Mean nearest-neighbour distance, density and formation energy of crystals of space group R3m that contain selenium

For 10 crystals of space group R3m that contain selenium we calculated the mean nearest-neighbour distance, density and formation energy with MACE-MPA-0+D3(BJ) in MACE 0.3.16, and the table collects those values. The mean atomic mass column is just worked out from the formula of each crystal.

```
crystal     mean nearest-neighbour distance (Å)  density (g/cm³)  formation energy (eV/atom)  mean atomic mass (u)
NbAu3Te3Se                                 2.60             8.69                      -0.194                143.20
NbAg3Te3Se                                 2.62             5.99                      -0.179                109.79
In2TeSe                                    2.75             5.60                      -0.370                109.05
MgHgTeSe                                   2.70             5.80                      -0.584                107.87
GaSbTeSe2                                  2.74             6.28                      -0.306                 95.41
NbCu3Te3Se                                 2.50             6.35                      -0.256                 93.16
GaInSe2                                    2.57             5.25                      -0.535                 85.62
ZnCdSe2                                    2.51             5.42                      -0.610                 83.93
Zn4Se3O                                    2.28             5.36                      -0.773                 64.30
ZnBeSe2                                    2.28             4.86                      -0.690                 58.08
```

- There's a tendency here. Where the density is higher, the formation energy is usually higher as well.
- If you compare NbCu3Te3Se with NbAg3Te3Se, it goes against the trend. NbCu3Te3Se has the higher density (6.35 g/cm³ against 5.99 g/cm³), and still its formation energy (-0.256 eV/atom) is lower than that of NbAg3Te3Se (-0.179 eV/atom).
- The 3 crystals that contain niobium have a mean density of 7.01 g/cm³, and the rest have one of 5.51 g/cm³.